Calculated elastic constant C11 and elastic constant C44 of crystals of three elements

Calculations with PBEsol in the unnamed code have now been completed for 11 crystals of three elements, and the table presents the resulting elastic constant C11 and elastic constant C44.

```
crystal,C11 (GPa),C44 (GPa)
Ti3TaC4 (Pm-3m),617,190.0
TiNbN2 (P-3m1),586,117.8
CoRuSi2 (P4/mmm),391,77.0
TiTa2Ru3 (P-3m1),344,25.7
TiCu4Ru (F-43m),313,39.2
La2Mn2O7 (Fd-3m),286,102.7
ZrMoSi2 (R-3m),219,103.6
In2Ni3Cu (P-6m2),218,45.1
Al3NiAg (P3m1),207,71.5
InTlS2 (P6_3/mmc),89,25.1
Pb2SeS (P3m1),55,12.0
```

A higher elastic constant C11 is, for the most part, accompanied by a higher elastic constant C44. This does not hold for TiTa2Ru3 and ZrMoSi2. The elastic constant C11 is 344 GPa for TiTa2Ru3 and 219 GPa for ZrMoSi2, while the elastic constant C44 is 25.7 GPa and 103.6 GPa, so the elastic constant C44 of TiTa2Ru3 is lower.